Using VASP with PBEsol, we computed the maximum shift of a host atom, outward shift of the neighbours and defect formation energy of 10 point defects in crystals that contain carbon. The table gives the values.

| crystal | crystal structure | defect | max. shift of a host atom (Å) | mean outward shift of neighbours (Å) | defect formation energy (eV) |
|---|---|---|---|---|---|
| HfSiC2 | P3m1 | Hf vacancy (site 1 of 3), cell of 35 atoms | 0.2 | -0.017 | 7.635 |
| SiC | Imm2 | Si vacancy, −3% biaxial strain in the (110) plane, cell of 31 atoms | 0.1 | 0.093 | 7.558 |
| Si5SnC6 | P3m1 | Si vacancy (site 3 of 5), cell of 47 atoms | 0.3 | 0.251 | 6.919 |
| ZrHf3C2N2 | Pmm2 | Hf vacancy (site 3 of 3), cell of 31 atoms | 0.1 | 0.111 | 5.297 |
| Hf5CN4 | R-3m | N vacancy (site 1 of 2), cell of 29 atoms | 0.1 | 0.057 | 3.518 |
| Ti2CN | P4/mmm | N vacancy, cell of 31 atoms | 0.1 | 0.102 | 2.990 |
| LiB2C4 | Amm2 | C vacancy (site 1 of 3), cell of 27 atoms | 0.4 | 0.392 | 2.169 |
| Sc3C2F | P-3m1 | C vacancy, cell of 23 atoms | 0.1 | 0.074 | 1.536 |
| TiAlWC | P-6m2 | W-on-Ti antisite, cell of 32 atoms | 0.0 | 0.012 | 1.390 |
| TiBeTeC | R3m | Be vacancy, cell of 27 atoms | 2.1 | 0.346 | -0.025 |

At the top of the range for maximum shift of a host atom was the Be vacancy in TiBeTeC with 2.1 Å. At the bottom was the W-on-Ti antisite in TiAlWC with 0.0 Å. In most cases, the crystals with the larger outward shift of the neighbours also showed the larger maximum shift of a host atom. The Si vacancy in SiC and the Hf vacancy in HfSiC2 went against the tendency. The outward shift of the neighbours was larger for the Si vacancy in SiC (0.093 Å) than for the Hf vacancy in HfSiC2 (-0.017 Å), while the maximum shift of a host atom of the Si vacancy in SiC (0.1 Å) was smaller than that of the Hf vacancy in HfSiC2 (0.2 Å). The mean maximum shift of a host atom was 0.7 Å among the 3 crystals that contain titanium and 0.2 Å among the rest.